**Defect formation energy, outward shift of the neighbours and maximum shift of a host atom of nitrogen vacancies**

The table lists the defect formation energy, outward shift of the neighbours and maximum shift of a host atom of 12 nitrogen vacancies, all calculated with SevenNet-0+D3(BJ) in SevenNet.

\begin{tabular}{lrrrrr}
\hline
crystal & crystal structure & defect & defect formation energy (eV) & mean outward shift of neighbours (Å) & max. shift of a host atom (Å) \\
\hline
AgNO2 & Imm2 & N vacancy, cell of 31 atoms & 1.2 & -0.715 & 1.23 \\
Sc2InN3 & I4/mmm & N vacancy (next to 1 In and 5 Sc), cell of 29 atoms & 4.1 & 0.012 & 0.51 \\
Si5GeN8 & I-4 & N vacancy (next to 1 Ge and 2 Si), cell of 27 atoms & 3.9 & -0.123 & 0.35 \\
Si2GeSn3N8 & Imm2 & N vacancy (next to 1 Ge, 1 Si and 2 Sn), cell of 27 atoms & 1.0 & 0.013 & 0.31 \\
YSc3AlN5 & R3m & N vacancy (site 3 of 5), cell of 29 atoms & 3.0 & 0.184 & 0.26 \\
Si3Ge3N8 & Imm2 & N vacancy (site 3 of 4), cell of 27 atoms & 3.5 & 0.010 & 0.23 \\
Si4SeN4O & Cm & N vacancy (site 2 of 2), cell of 29 atoms & 4.1 & -0.183 & 0.23 \\
Al2Ga3InN6 & P3m1 & N vacancy (site 4 of 6), cell of 35 atoms & 4.0 & -0.025 & 0.21 \\
AlGa2N3 & Imm2 & N vacancy (next to 1 Al and 3 Ga), cell of 29 atoms & 4.9 & -0.117 & 0.18 \\
Si3N4 & I-43d & N vacancy, cell of 27 atoms & 5.4 & -0.137 & 0.14 \\
Sc7InN8 & Cmmm & N vacancy (site 4 of 4), cell of 31 atoms & 4.1 & 0.091 & 0.13 \\
ScAl5N6 & R3 & N vacancy (site 2 of 4), cell of 23 atoms & 5.6 & -0.014 & 0.11 \\
\hline
\end{tabular}

The defect formation energy is highest for the N vacancy in ScAl5N6 at 5.6 eV and lowest for the N vacancy in Si2GeSn3N8 at 1.0 eV. In most pairs of crystals, the one with the larger maximum shift of a host atom has the lower defect formation energy.

The N vacancy in Sc2InN3 and the N vacancy in Si3Ge3N8 go against this tendency. The N vacancy in Sc2InN3 has the larger maximum shift of a host atom (0.51 Å against 0.23 Å), yet its defect formation energy, 4.1 eV, is higher than that of the N vacancy in Si3Ge3N8, 3.5 eV. Likewise, the N vacancy in Si5GeN8 has a larger maximum shift of a host atom than the N vacancy in YSc3AlN5 (0.35 Å against 0.26 Å), and still its defect formation energy is higher: 3.9 eV for the N vacancy in Si5GeN8, 3.0 eV for the N vacancy in YSc3AlN5. The mean defect formation energy is 2.8 eV for the 3 crystals that contain germanium and 4.0 eV for the remaining ones. The pure elements serve as the source and sink of atoms for the defect energies, and the defects carry no charge.